### Formation energy and band gap across crystals that contain sodium

We calculated formation energy and band gap for 11 crystals that contain sodium with PBEsol, using GPAW. The table gives the results. The mean atomic mass column follows directly from each formula and was not calculated.

```json
[
  {"crystal": "NaAsH4O5", "structure": "P2_1/m", "mean atomic mass (u)": 16.54, "formation energy (eV/atom)": -1.30, "band gap (eV)": 4.0},
  {"crystal": "KNaHCl", "structure": "I-4m2", "mean atomic mass (u)": 24.64, "formation energy (eV/atom)": -1.00, "band gap (eV)": 3.6},
  {"crystal": "K3NaH4S4", "structure": "P1", "mean atomic mass (u)": 22.71, "formation energy (eV/atom)": -0.74, "band gap (eV)": 3.0},
  {"crystal": "Rb2NaTi2AgO6", "structure": "C2", "mean atomic mass (u)": 41.13, "formation energy (eV/atom)": -2.22, "band gap (eV)": 2.4},
  {"crystal": "NaMnCl3", "structure": "R-3", "mean atomic mass (u)": 36.86, "formation energy (eV/atom)": -1.36, "band gap (eV)": 2.0},
  {"crystal": "Na3AlSeC", "structure": "Ima2", "mean atomic mass (u)": 31.16, "formation energy (eV/atom)": -0.15, "band gap (eV)": 0.5},
  {"crystal": "NaYCdN2", "structure": "P-4m2", "mean atomic mass (u)": 50.46, "formation energy (eV/atom)": -0.34, "band gap (eV)": 0.0},
  {"crystal": "Na2CdSn", "structure": "P6_3/mmc", "mean atomic mass (u)": 69.27, "formation energy (eV/atom)": -0.21, "band gap (eV)": 0.0},
  {"crystal": "NaNiTe2", "structure": "C2/c", "mean atomic mass (u)": 84.22, "formation energy (eV/atom)": -0.33, "band gap (eV)": 0.0},
  {"crystal": "NaSn2", "structure": "Fmmm", "mean atomic mass (u)": 86.80, "formation energy (eV/atom)": -0.12, "band gap (eV)": 0.0},
  {"crystal": "NaTl3", "structure": "Cu3Au type", "mean atomic mass (u)": 159.03, "formation energy (eV/atom)": -0.09, "band gap (eV)": 0.0}
]
```

The formation energy ranges from −2.22 eV/atom for Rb2NaTi2AgO6 to −0.09 eV/atom for NaTl3. In most cases, the band gap decreases as the formation energy increases. One exception is Na3AlSeC compared with NaYCdN2: its formation energy is higher (−0.15 eV/atom against −0.34 eV/atom), but its band gap is larger (0.5 eV against 0.0 eV). Likewise, NaAsH4O5 combines a higher formation energy than Rb2NaTi2AgO6 (−1.30 eV/atom versus −2.22 eV/atom) with a larger band gap (4.0 eV versus 2.4 eV).

Whether every crystal listed here can be made is not settled by these calculations. Some are known only on paper.